Here are reflectance at 589 nm and formation energy of 13 crystals that contain niobium. Every number comes from a PBEsol calculation in GPAW 26.7.0.

| crystal | structure | reflectance at 589 nm (%) | formation energy (eV/atom) |
|---|---|---|---|
| Nb3Si | Pm-3n | 57 | -0.43 |
| NbPt | CsCl type | 69 | -0.27 |
| Nb2Ni5Pd5 | Pmmm | 62 | -0.24 |
| NbSnPb2O6 | P4/mmm | 13 | -1.73 |
| Y2TaNbO8 | P2 | 15 | -3.31 |
| Hf3NbAl12 | Im-3m | 51 | -0.35 |
| Ti3NbAl12 | Im-3m | 48 | -0.35 |
| Lu2NbVO8 | C2 | 18 | -3.09 |
| TaNbIn2O8 | P2 | 16 | -2.36 |
| NbTlF8 | Amm2 | 9 | -2.55 |
| NbCo2Ag | Pm-3m | 62 | 0.10 |
| Ta3NbAl12 | Im-3m | 51 | -0.18 |
| TaNbRh6 | P4/mmm | 61 | -0.58 |

Crystals with a higher reflectance at 589 nm tend to have a higher formation energy as well, though not without exceptions. Compare Lu2NbVO8 with NbSnPb2O6: reflectance at 589 nm 18 % against 13 %, so Lu2NbVO8 has the higher reflectance at 589 nm. Its formation energy, -3.09 eV/atom, is still lower than the -1.73 eV/atom of NbSnPb2O6. Another case of this kind concerns TaNbRh6 and Hf3NbAl12. Of the two, TaNbRh6 has the higher reflectance at 589 nm, 61 % as opposed to 51 %, whereas its formation energy is lower: -0.58 eV/atom against -0.35 eV/atom for Hf3NbAl12. Of all entries, NbPt has the highest reflectance at 589 nm, at 69 %. NbTlF8 has the lowest, at 9 %. For the 4 entries that contain oxygen, the average reflectance at 589 nm comes to 16 %, and for the remainder to 52 %.